### Crystals that contain cobalt: Young's modulus and mean nearest-neighbour distance

For 8 crystals that contain cobalt we calculated the Young's modulus and mean nearest-neighbour distance with RPBE, running SIESTA, and the results are summarised below.

```
crystal	structure	Young's modulus (GPa)	mean nearest-neighbour distance (Å)
CoAg	WC type	110.97	2.76
CoAu	P4/mmm	100.81	2.75
Hf2Co	antifluorite	77.91	2.70
Zr4Co4Sb3As	P-43m	192.52	2.63
Al4CoPt	I422	99.40	2.57
Al2Co	I4/mmm	168.13	2.52
FeCo	CsCl type	220.77	2.49
AlCo	CsCl type	259.82	2.49
```

On the whole, the Young's modulus is lower where the mean nearest-neighbour distance is larger. One exception is CoAg, whose mean nearest-neighbour distance of 2.76 Å is larger than the 2.70 Å of Hf2Co, whilst its Young's modulus, 110.97 GPa, is higher than 77.91 GPa.